## Surface energy, mean nearest-neighbour distance, ionisation energy and electron affinity of films that contain phosphorus

The table gives calculated values of the surface energy, mean nearest-neighbour distance, ionisation energy and electron affinity for 15 films that contain phosphorus. The calculations were done in VASP with PBEsol.

```
crystal          crystal structure    film  surface energy (J/m²)  mean nearest-neighbour distance (Å)  ionisation energy (eV)  electron affinity (eV)
In5P3N2(100)                  Imm2   7.8 Å                   0.71                                2.275                    5.24                     4.4
GaP(10-10)                wurtzite  13.3 Å                   0.75                                2.321                    5.20                     4.0
GaAlP2(11-20)                 P3m1   5.8 Å                   0.90                                2.327                    5.73                     4.6
AlP(110)               zinc blende   7.7 Å                   0.98                                2.335                    5.78                     4.5
Al2Ga3P5(11-20)                R3m   5.8 Å                   0.98                                2.338                    5.52                     5.2
AlGa2P3(100)                    C2  11.6 Å                   0.96                                2.339                    5.43                     4.4
Ga4InP5(11-20)                 R3m   7.8 Å                   0.77                                2.350                    5.33                     4.2
Al5AsP4(100)                   I-4  13.1 Å                   1.53                                2.352                    5.11                     4.7
AlGa2AsP2(100)               I-4m2   7.8 Å                   0.84                                2.353                    5.29                     4.3
Al2SbP(11-20)                 P3m1   6.1 Å                   0.63                                2.418                    5.10                     4.6
Al6Sb3As2P(010)                 Cm  18.7 Å                   0.61                                2.477                    4.83                     4.4
In4SbAsP2(010)                  Cm   4.3 Å                   0.44                                2.545                    5.16                     3.6
In2AsP(11-20)                  R3m   8.4 Å                   0.59                                2.550                    5.07                     4.0
Al4InSb4P(100)                 I-4   9.6 Å                   0.88                                2.586                    4.96                     4.3
In3Sb2P(010)                  Imm2  13.4 Å                   0.44                                2.642                    4.57                     4.2
```

The mean nearest-neighbour distance and the ionisation energy tend to move in opposite directions, so a larger mean nearest-neighbour distance usually comes with a lower ionisation energy. An exception is Al2Ga3P5(11-20): its mean nearest-neighbour distance is larger than that of In5P3N2(100) (2.338 Å against 2.275 Å), yet its ionisation energy is higher (5.52 eV against 5.24 eV). Looking at the ionisation energy, the two ends of the range are AlP(110) with 5.78 eV and In3Sb2P(010) with 4.57 eV.